**Crystals that contain zinc and their calculated band gaps**

Calculations with VASP 6.6.1 at the r2SCAN+D3(BJ) level supply the band gaps of the 11 crystals that contain zinc assembled in the table. All crystals were first relaxed at the PBEsol level, and these structures were then used throughout. Only the mean atomic mass is independent of the calculations, being determined by the formula alone.

```
crystal            mean atomic mass (u)  band gap (eV)
Zn2CdSn (F-43m)                   90.47           0.00
CaZn2BiP (Pmmm)                   82.16           0.00
ZnBi (Pbca)                      137.18           0.00
ZnHg2PbTe4 (Pmm2)                148.02           0.31
ZnCdHg2Te4 (Pmm2)                136.17           0.42
Zn2AsI (R3m)                      83.15           0.81
Zn5TeS4 (I-4m2)                   58.27           1.60
InGaZnO4 (R3m)                    44.85           1.72
Mg2Zn3O5 (Imm2)                   32.47           2.11
ZnS (wurtzite)                    48.72           2.89
Mg6ZnO7 (C2/m)                    23.09           4.52
```

A mean band gap of 2.78 eV is found for the 3 crystals that contain oxygen, whereas the others reach an average of 0.75 eV. Taken together, the entries show the mean atomic mass falling as the band gap grows in most cases, so that a larger band gap mostly goes with a lower mean atomic mass. One departure from the trend concerns ZnCdHg2Te4 and CaZn2BiP. Although the band gap of ZnCdHg2Te4 is larger, at 0.42 eV compared with 0.00 eV, its mean atomic mass is higher, 136.17 u against 82.16 u.